**Comparing crystals that contain lithium by Fermi velocity and density of states near the Fermi level**

For 7 crystals that contain lithium, we calculated the Fermi velocity and density of states near the Fermi level with LDA (VWN), using FLEUR MaX-R8.1, and gathered the results in the table. These calculations start from structures that had already been relaxed with another method, PBEsol. The mean atomic mass is not a calculated result. It follows directly from each crystal's formula.

| crystal | mean Fermi velocity (×10⁵ m/s) | DOS within 0.2 eV of the Fermi level (states/eV per atom) | mean atomic mass (u) |
|---|---|---|---|
| LiCuBi (half-Heusler) | 7.44 | 0.4 | 93.2 |
| LiCd (Fd-3m) | 10.25 | 0.3 | 59.7 |
| Li2MgTl (Heusler) | 10.09 | 0.3 | 60.6 |
| SrLi (CsCl type) | 4.91 | 1.0 | 47.3 |
| LiMgAgSn (F-43m) | 8.94 | 0.2 | 64.5 |
| LiPd3 (Cu3Au type) | 3.28 | 0.9 | 81.5 |
| Ca2LiAl (Heusler) | 3.43 | 0.7 | 28.5 |

Crystals with a higher density of states near the Fermi level tend to have a lower Fermi velocity, though not in every case. LiCd and LiMgAgSn go against this trend. LiCd has the higher density of states near the Fermi level (0.3 states/eV per atom against 0.2 states/eV per atom), yet its Fermi velocity is higher, at 10.25 ×10⁵ m/s against 8.94 ×10⁵ m/s. LiCd has the highest Fermi velocity in the table, at 10.25 ×10⁵ m/s, and LiPd3 the lowest, at 3.28 ×10⁵ m/s.